Calculated mean nearest-neighbour distance and surface energy for films that contain antimony

This table covers 9 films that contain antimony. It gives their mean nearest-neighbour distance and surface energy, calculated with PET-MAD-S 1.6+D3(BJ). The program was UPET.

<table>
<tr><th>crystal</th><th>crystal structure</th><th>film</th><th>mean nearest-neighbour distance (Å)</th><th>surface energy (J/m²)</th></tr>
<tr><td>AlGaSbP(11-20)</td><td>R3m</td><td>4.1 Å</td><td>2.3842</td><td>0.677</td></tr>
<tr><td>Ga5SbAs2P2(11-20)</td><td>R3m</td><td>8.1 Å</td><td>2.3945</td><td>0.791</td></tr>
<tr><td>Ga3SbAsP(11-20)</td><td>P3m1</td><td>6.2 Å</td><td>2.4186</td><td>0.787</td></tr>
<tr><td>Al2SbAs(11-20)</td><td>R3m</td><td>14.6 Å</td><td>2.4953</td><td>0.790</td></tr>
<tr><td>Al4GaSb5(11-20)</td><td>R3m</td><td>6.6 Å</td><td>2.6411</td><td>0.777</td></tr>
<tr><td>AlSb(110)</td><td>zinc blende</td><td>11.0 Å</td><td>2.6486</td><td>0.780</td></tr>
<tr><td>Al2GaIn2Sb5(100)</td><td>Imm2</td><td>4.5 Å</td><td>2.6554</td><td>0.574</td></tr>
<tr><td>Ga2InSb3(100)</td><td>Imm2</td><td>8.8 Å</td><td>2.6660</td><td>0.631</td></tr>
<tr><td>SrCaSbI(110)</td><td>P4/mmm</td><td>6.6 Å</td><td>3.1723</td><td>0.354</td></tr>
</table>

In most cases a higher surface energy goes with a smaller mean nearest-neighbour distance. This is a tendency, not a law. Not every pair fits. For Al2SbAs(11-20) the surface energy is 0.790 J/m² and the mean nearest-neighbour distance is 2.4953 Å. For AlGaSbP(11-20) they are 0.677 J/m² and 2.3842 Å. The mean nearest-neighbour distance of Al2SbAs(11-20) is larger, although its surface energy is higher. The largest mean nearest-neighbour distance belongs to SrCaSbI(110), at 3.1723 Å. The smallest mean nearest-neighbour distance belongs to AlGaSbP(11-20), at 2.3842 Å.